Calculated minimum direct gap and formation energy of crystals that contain tin

For 15 crystals that contain tin, we collect here the minimum direct gap and formation energy as obtained from PBEsol calculations carried out in Quantum ESPRESSO. Calculations of this kind do not show whether all of these crystals can be made, and some of them exist only on paper.

| crystal | structure | minimum direct gap (eV) | formation energy (eV/atom) |
|---|---|---|---|
| ZnSn2F6 | Immm | 3.2 | -2.1816 |
| HfSi2SnO8 | I-4m2 | 2.9 | -2.7466 |
| TiSnO4 | I-4m2 | 2.7 | -2.3750 |
| Ti2SnPb3O9 | Cm | 2.6 | -2.0644 |
| Si3Ge2SnN8 | C2 | 2.5 | -0.5476 |
| Ge2SnO6 | C2/c | 2.3 | -1.6630 |
| Si3SnC4 | P-43m | 1.8 | 0.0726 |
| SiSn6O8 | P6_3mc | 1.6 | -1.6317 |
| SnH5CN2Cl3 | Amm2 | 1.5 | -0.6008 |
| NaSnP | P6_3mc | 1.2 | -0.3099 |
| Zr3Sn3N8 | Imm2 | 1.0 | -0.7331 |
| ZnSnN2 | R-3m | 0.7 | 0.1547 |
| Zn3Sn2Te4Se | Cm | 0.4 | -0.2198 |
| SnNF | half-Heusler | 0.4 | -0.8064 |
| SiSn | Amm2 | 0.3 | 0.1271 |

The formation energy ranges from -2.7466 eV/atom for HfSi2SnO8 to 0.1547 eV/atom for ZnSnN2. On the whole, the minimum direct gap is smaller where the formation energy is higher, although the trend is not strict. Not every pair follows this pattern. Although Si3SnC4 has a higher formation energy than SnNF, 0.0726 eV/atom versus -0.8064 eV/atom, its minimum direct gap of 1.8 eV is larger than that of SnNF, which is 0.4 eV. Averaged over the 5 crystals that contain oxygen, the formation energy is -2.0961 eV/atom, while the remaining crystals average -0.5045 eV/atom.